Calculated density, longitudinal speed of sound, transverse speed of sound and bulk modulus of crystals of space group P-6

The table below gives calculated density, longitudinal speed of sound, transverse speed of sound and bulk modulus for 11 crystals of space group P-6, obtained with PET-OMat-S as implemented in UPET.

\begin{tabular}{lrrrr}
\hline
crystal & density (g/cm³) & longitudinal speed of sound (km/s) & transverse speed of sound (km/s) & bulk modulus (GPa) \\
\hline
Sr6AlGaN6 & 4.279 & 4.995 & 2.90 & 58.83 \\
Ca3Ag3As2P & 5.408 & 4.529 & 2.63 & 60.95 \\
Hf3Zn2Ga3Co & 10.364 & 3.929 & 1.82 & 114.29 \\
Ti6FeTeS & 5.811 & 5.866 & 3.05 & 127.96 \\
Hf3ZnGa3Co2 & 10.791 & 4.515 & 2.43 & 135.28 \\
Hf3Ru3BiP2 & 12.130 & 4.491 & 2.28 & 160.62 \\
Ti3Co3Si2Ge & 6.271 & 6.825 & 3.77 & 173.47 \\
Ta3Co3SiGe2 & 11.801 & 5.197 & 2.70 & 204.28 \\
Ta3NbV2N6 & 10.426 & 6.911 & 3.83 & 294.33 \\
TaCrC2 & 10.084 & 6.515 & 3.15 & 294.38 \\
NbMoN2 & 7.999 & 7.441 & 3.71 & 295.63 \\
\hline
\end{tabular}

In most cases, the entries with a higher transverse speed of sound are also those with a higher longitudinal speed of sound. Sr6AlGaN6 and Ta3Co3SiGe2 go against this tendency. The transverse speed of sound of Sr6AlGaN6 is higher (2.90 km/s compared with 2.70 km/s), but its longitudinal speed of sound, at 4.995 km/s, is lower than the 5.197 km/s of Ta3Co3SiGe2.

Averaged over the 3 entries that contain hafnium, the longitudinal speed of sound is 4.312 km/s, compared with 6.035 km/s for the rest. Of the crystals listed, Hf3Zn2Ga3Co has the lowest longitudinal speed of sound (3.929 km/s) and NbMoN2 the highest (7.441 km/s).